**Calculated band gaps of crystals that contain arsenic**

The table lists the band gaps of 12 crystals that contain arsenic, calculated with HSE06 in PySCF. Relaxation of the crystal structures had been done with PBE before the present calculations. Unlike the other columns, the mean atomic mass is taken from the formula, not from the calculations.

| crystal | structure | mean atomic mass (u) | band gap (eV) |
|---|---|---|---|
| Al4As3P | Pmm2 | 45 | 2.1 |
| Al4As3P | Amm2 | 45 | 2.1 |
| GaAl3As4 | P-43m | 56 | 1.7 |
| OsAs2 | Pnnm | 113 | 1.3 |
| BaLiAs | P-6m2 | 73 | 1.2 |
| AlInAs2 | R3m | 73 | 1.0 |
| In4AsP3 | Amm2 | 78 | 0.7 |
| AlGaIn2As4 | P-4m2 | 78 | 0.7 |
| Ga4Sb2AsP | Pm | 79 | 0.4 |
| In4SbAsP2 | P-42m | 90 | 0.2 |
| Sb3As | R-3m | 110 | 0.0 |
| In4SbAs3 | P-43m | 101 | 0.0 |

A mean band gap of 0.2 eV is found for the 4 crystals that contain antimony, compared with 1.4 eV for the rest. As a tendency, the mean atomic mass is lower in those crystals whose band gap is larger. OsAs2 and Ga4Sb2AsP depart from this pattern. The band gap is larger for OsAs2 (1.3 eV) than for Ga4Sb2AsP (0.4 eV), yet the mean atomic mass of OsAs2, at 113 u, is higher than the 79 u found for Ga4Sb2AsP.

Not all of the crystals considered here are known to be obtainable, since calculations of this kind cannot decide the question, and some exist only on paper.